The workflow computed shear modulus, static permittivity and electronic permittivity for 6 crystals that contain phosphorus. It used r2SCAN as the method and the unnamed code as the program. The results are collected in the following table.

\begin{tabular}{lrrrr}
\hline
crystal & structure & shear modulus (GPa) & static relative permittivity & electronic relative permittivity \\
\hline
Al2AsP & Ima2 & 48.22 & 10 & 7.758 \\
Al5InP6 & Pmm2 & 48.27 & 10 & 7.658 \\
Al3As2P & Imm2 & 47.14 & 10 & 7.911 \\
Al2GaAsP2 & Imm2 & 50.71 & 10 & 8.361 \\
Ga2AsP & P-4m2 & 52.62 & 12 & 10.355 \\
Li4Zn4AsP3 & P-43m & 54.41 & 15 & 9.080 \\
\hline
\end{tabular}

Sorting by shear modulus gives a rough picture of the static permittivity. Crystals with a higher shear modulus mostly also have a higher static permittivity. For Li4Zn4AsP3, the shear modulus is 54.41 GPa. No other crystal in the table reaches this value. At the other end, Al3As2P has the lowest shear modulus, 47.14 GPa.